Calculated distance to the site's neighbours and change in volume per atom for 9 point defects in crystals that contain zirconium are tabulated here. Method: PBEsol, program: unnamed code.

| crystal | crystal structure | defect | mean distance to neighbours (Å) | change in volume (%) |
|---|---|---|---|---|
| ZrMo2 | I4_1/amd | Ti-doped, −0.8% biaxial strain in the (001) plane, cell of 24 atoms | 3.1261 | -0.69 |
| ZrNi3 | P6_3/mmc | Pt-doped, cell of 24 atoms | 2.6566 | 1.74 |
| ZrSe2 | P2_1/c | 25% Nb | 2.6565 | -4.10 |
| SrZrO3 | Pnma | 4.17% P | 2.4531 | 3.14 |
| ZrHf2TiN4 | C2/m | S-doped, cell of 32 atoms | 2.4254 | 2.99 |
| Sc8ZrN6 | R-3 | 16.7% O | 2.2431 | -0.60 |
| Zr2Hf2TiN5 | R3m | Sn-doped, cell of 40 atoms | 2.2430 | 0.97 |
| Ba2ZrHfO6 | P4/mmm | 16.7% F | 2.1981 | 1.66 |
| BaSrZrTiO6 | P4_2/m | Hf-doped, cell of 40 atoms | 2.0717 | -0.17 |

Knowing the distance to the site's neighbours of a crystal here says little about its change in volume per atom.